## Calculated band gaps of crystals that contain tellurium

For 11 crystals that contain tellurium, we calculated the band gaps with LDA, using SIESTA 5.4.2. The results are collected in the table below. Before these calculations, the structures had been relaxed with r2SCAN+rVV10. The column with the mean atomic mass needs no calculation, since the formula fixes it.

| crystal | structure | mean atomic mass (u) | band gap (eV) |
|---|---|---|---|
| Sn3Bi6Te11Se | Cm | 147.3 | 0.51 |
| GeBi2Te4 | R3m | 143.0 | 0.38 |
| Bi4Sb2Te8S | C2/m | 142.2 | 0.21 |
| Re2Sn2Te7Se | P3m1 | 131.8 | 0.00 |
| Ge2BiSbTe5 | R3m | 123.8 | 0.23 |
| Pt2MoTe3Se3 | P3m1 | 122.9 | 0.00 |
| GeSb2Te3Se | Pm | 111.1 | 0.22 |
| TiMoTe4 | P-6m2 | 109.0 | 0.00 |
| Ge3Sb2Te4Se2 | R3m | 102.7 | 0.00 |
| Sc2Ge2Te5 | P-3m1 | 97.0 | 0.68 |
| Sc2TeSe2 | R3m | 75.1 | 0.38 |

No clear tendency links the band gap to the mean atomic mass in this table.